This memo covers 11 crystals that contain lithium. Their mean nearest-neighbour distance, maximum zone-centre phonon frequency without LO shift, formation energy and minimum optical phonon frequency were calculated with UPET 0.3.1 using PET-MAD-S 1.6, and the results are tabulated below.

| crystal | mean nearest-neighbour distance (Å) | max. phonon at Γ, no LO shift (cm⁻¹) | formation energy (eV/atom) | min. optical phonon at Γ (cm⁻¹) |
|---|---|---|---|---|
| LiInCuS3 (Imm2) | 2.3572 | 385 | -0.52 | -189.1 |
| Li2SnPbI6 (P4/mmm) | 3.3711 | 128 | -0.74 | -163.5 |
| LiAlPBr (P6_3mc) | 2.3531 | 585 | -0.31 | -63.8 |
| Li6WSnS8 (P-42m) | 2.3654 | 476 | -1.02 | 22.9 |
| LiCdCu2 (P6_3/mmc) | 2.5194 | 416 | -0.01 | 66.2 |
| Li2TaNbS6 (R3) | 2.3487 | 460 | -1.15 | 81.0 |
| Li2In2SeS3 (C2) | 2.4622 | 370 | -1.13 | 82.3 |
| LiAgCl2 (R-3m) | 2.6391 | 276 | -1.36 | 83.9 |
| CaLiGa2 (F-43m) | 2.9057 | 292 | -0.32 | 121.2 |
| Li2AlPd (F-43m) | 2.6335 | 434 | -0.52 | 197.2 |
| Li2Pb (antifluorite) | 2.8525 | 269 | -0.11 | 252.9 |

Li2SnPbI6 shows the largest mean nearest-neighbour distance in the table, at 3.3711 Å, whilst Li2TaNbS6 shows the smallest, at 2.3487 Å. On the whole, crystals with a higher maximum zone-centre phonon frequency without LO shift have a smaller mean nearest-neighbour distance. This does not hold for every pair. Li2AlPd has the higher maximum zone-centre phonon frequency without LO shift (434 cm⁻¹ against 385 cm⁻¹ for LiInCuS3), yet its mean nearest-neighbour distance is larger: 2.6335 Å against 2.3572 Å. A negative figure in the phonon frequency column marks an imaginary frequency. It follows that the structure is not stable in its present form.